Each row is one of 10 oxygen vacancies in crystals that contain oxygen, and the columns give the maximum shift of a host atom, defect formation energy and gap between filled and empty levels. The numbers are calculated, using r2SCAN as implemented in VASP.

| crystal | crystal structure | defect | max. shift of a host atom (Å) | defect formation energy (eV) | gap between filled and empty levels (eV) |
|---|---|---|---|---|---|
| Li3AsO4 | Pmn2_1 | O vacancy (site 3 of 3), cell of 31 atoms | 0.317 | 3.47 | 4.11 |
| SnSiO4 | Pc | O vacancy (site 3 of 4), cell of 23 atoms | 0.507 | 3.65 | 3.67 |
| MgZnO2 | R3m | O vacancy (next to 1 Mg and 3 Zn), cell of 27 atoms | 0.220 | 4.71 | 2.57 |
| Na2MoO4 | spinel | O vacancy, cell of 27 atoms | 0.336 | 5.34 | 1.83 |
| GeSnO4 | Pnc2 | O vacancy (next to 1 Ge and 2 Sn), cell of 23 atoms | 0.377 | 4.26 | 1.77 |
| BiSbO4 | Cmmm | O vacancy (3-fold site), cell of 23 atoms | 0.181 | 2.01 | 1.49 |
| YScTa2O8 | P2 | O vacancy (next to 1 Sc, 1 Ta and 1 Y), cell of 23 atoms | 0.132 | 7.19 | 1.17 |
| MgZn4O5 | R-3m | O vacancy (site 1 of 3), cell of 39 atoms | 0.131 | 5.79 | 0.74 |
| HfTi2VO8 | Pm | O vacancy (site 6 of 8), cell of 23 atoms | 0.211 | 6.10 | 0.64 |
| HfTi3O8 | Cm | O vacancy (site 3 of 8), cell of 35 atoms | 0.121 | 5.50 | 0.00 |

The gap between filled and empty levels and the maximum shift of a host atom mostly go up together here. Where the gap between filled and empty levels is larger, the maximum shift of a host atom is usually larger too. One pair that breaks the pattern is the O vacancy in Li3AsO4 and the O vacancy in GeSnO4. The gap between filled and empty levels of the O vacancy in Li3AsO4 is 4.11 eV and that of the O vacancy in GeSnO4 is 1.77 eV, yet the maximum shift of a host atom of the O vacancy in Li3AsO4, 0.317 Å, is smaller than the 0.377 Å of the O vacancy in GeSnO4. Of all the crystals here, the O vacancy in SnSiO4 has the largest maximum shift of a host atom, at 0.507 Å, and the O vacancy in HfTi3O8 has the smallest, at 0.121 Å. We treat the defects as neutral, and the energies refer to exchanging atoms with the pure elements.